### Results for crystals of space group P-62c that contain oxygen: mean nearest-neighbour distance, lattice parameter c and minimum direct gap

Calculations with r2SCAN, run in the unnamed code, provide the mean nearest-neighbour distance, lattice parameter c and minimum direct gap of the 7 crystals of space group P-62c that contain oxygen below.

```
crystal    mean nearest-neighbour distance (Å)   c (Å)  minimum direct gap (eV)
BaAlBO3F2                                 1.73  9.3718                    7.346
BaGaBO3F2                                 1.76  9.5754                    6.302
BaScBO3F2                                 1.81  9.6571                    5.859
BaInBO3F2                                 1.84  9.7632                    4.872
BaBe3O4                                   1.73  9.2213                    4.866
SrBe3O4                                   1.70  8.9172                    4.651
CaBe3O4                                   1.68  8.7156                    4.445
```

Of all entries, BaInBO3F2 has the largest lattice parameter c (9.7632 Å) and CaBe3O4 the smallest lattice parameter c (8.7156 Å). The lattice parameter c and the mean nearest-neighbour distance mostly rise together: a larger lattice parameter c usually comes with a larger mean nearest-neighbour distance. Among the crystals that contain boron, 4 in number, the lattice parameter c averages 9.5919 Å. Among the rest it averages 8.9514 Å. These calculations say nothing about whether every crystal listed here can be made, and some are known only on paper.